### Density of states near the Fermi level, volume per atom, density and maximum atomic spin moment across crystals of three elements

Calculations with PBE in Quantum ESPRESSO gave the density of states near the Fermi level, volume per atom, density and maximum atomic spin moment listed here. The table holds 17 crystals of three elements.

```json
[
  {"crystal": "MnCrB8", "structure": "C2/m", "DOS within 0.2 eV of the Fermi level (states/eV per atom)": 0.2, "volume per atom (Å³)": 7.374, "density (g/cm³)": 4.36, "max. spin moment of an atom (μB)": 0.6},
  {"crystal": "LiNiO2", "structure": "P4/mmm", "DOS within 0.2 eV of the Fermi level (states/eV per atom)": 0.7, "volume per atom (Å³)": 8.045, "density (g/cm³)": 5.04, "max. spin moment of an atom (μB)": 0.1},
  {"crystal": "BeNiO2", "structure": "P3m1", "DOS within 0.2 eV of the Fermi level (states/eV per atom)": 0.2, "volume per atom (Å³)": 8.738, "density (g/cm³)": 4.74, "max. spin moment of an atom (μB)": 1.5},
  {"crystal": "GaFeO3", "structure": "cubic perovskite", "DOS within 0.2 eV of the Fermi level (states/eV per atom)": 0.4, "volume per atom (Å³)": 10.400, "density (g/cm³)": 5.54, "max. spin moment of an atom (μB)": 2.3},
  {"crystal": "FeCo2Ni", "structure": "R-3m", "DOS within 0.2 eV of the Fermi level (states/eV per atom)": 1.2, "volume per atom (Å³)": 11.106, "density (g/cm³)": 8.69, "max. spin moment of an atom (μB)": 2.5},
  {"crystal": "SrCoO3", "structure": "cubic perovskite", "DOS within 0.2 eV of the Fermi level (states/eV per atom)": 0.7, "volume per atom (Å³)": 11.239, "density (g/cm³)": 5.75, "max. spin moment of an atom (μB)": 1.8},
  {"crystal": "FeCuP", "structure": "P-62m", "DOS within 0.2 eV of the Fermi level (states/eV per atom)": 0.5, "volume per atom (Å³)": 12.005, "density (g/cm³)": 6.93, "max. spin moment of an atom (μB)": 2.0},
  {"crystal": "CoNiRu", "structure": "P3m1", "DOS within 0.2 eV of the Fermi level (states/eV per atom)": 1.4, "volume per atom (Å³)": 12.066, "density (g/cm³)": 10.03, "max. spin moment of an atom (μB)": 1.7},
  {"crystal": "MnGaNi2", "structure": "I4/mmm", "DOS within 0.2 eV of the Fermi level (states/eV per atom)": 0.5, "volume per atom (Å³)": 12.231, "density (g/cm³)": 8.22, "max. spin moment of an atom (μB)": 3.3},
  {"crystal": "Co2NiPt", "structure": "I4/mmm", "DOS within 0.2 eV of the Fermi level (states/eV per atom)": 1.1, "volume per atom (Å³)": 12.235, "density (g/cm³)": 12.61, "max. spin moment of an atom (μB)": 1.9},
  {"crystal": "Al2Co2Cu", "structure": "R-3m", "DOS within 0.2 eV of the Fermi level (states/eV per atom)": 1.1, "volume per atom (Å³)": 12.751, "density (g/cm³)": 6.13, "max. spin moment of an atom (μB)": 1.3},
  {"crystal": "MnIr3N", "structure": "Pm-3m", "DOS within 0.2 eV of the Fermi level (states/eV per atom)": 0.9, "volume per atom (Å³)": 13.574, "density (g/cm³)": 15.80, "max. spin moment of an atom (μB)": 4.1},
  {"crystal": "Fe2Co3Au3", "structure": "P-4m2", "DOS within 0.2 eV of the Fermi level (states/eV per atom)": 0.8, "volume per atom (Å³)": 13.872, "density (g/cm³)": 13.16, "max. spin moment of an atom (μB)": 3.0},
  {"crystal": "MnFePt6", "structure": "Fm-3m", "DOS within 0.2 eV of the Fermi level (states/eV per atom)": 0.9, "volume per atom (Å³)": 14.998, "density (g/cm³)": 17.73, "max. spin moment of an atom (μB)": 3.8},
  {"crystal": "Mn3Al3Ir2", "structure": "P-6m2", "DOS within 0.2 eV of the Fermi level (states/eV per atom)": 0.6, "volume per atom (Å³)": 15.301, "density (g/cm³)": 8.55, "max. spin moment of an atom (μB)": 3.3},
  {"crystal": "ScMnAu4", "structure": "C2/m", "DOS within 0.2 eV of the Fermi level (states/eV per atom)": 0.4, "volume per atom (Å³)": 17.822, "density (g/cm³)": 13.79, "max. spin moment of an atom (μB)": 3.9},
  {"crystal": "Cr2TeSe", "structure": "P-6m2", "DOS within 0.2 eV of the Fermi level (states/eV per atom)": 0.5, "volume per atom (Å³)": 21.349, "density (g/cm³)": 6.04, "max. spin moment of an atom (μB)": 3.6}
]
```

MnIr3N has the largest maximum atomic spin moment, at 4.1 μB. LiNiO2 has the smallest, at 0.1 μB. Sort the crystals by maximum atomic spin moment. The volume per atom then mostly rises along the list. So a larger maximum atomic spin moment tends to go with a larger volume per atom. GaFeO3 and Al2Co2Cu are one exception. The maximum atomic spin moment of GaFeO3 is larger (2.3 μB against 1.3 μB). But its volume per atom is smaller (10.400 Å³ against 12.751 Å³). 4 crystals here contain oxygen. Their mean maximum atomic spin moment is 1.4 μB. For the others, it is 2.7 μB.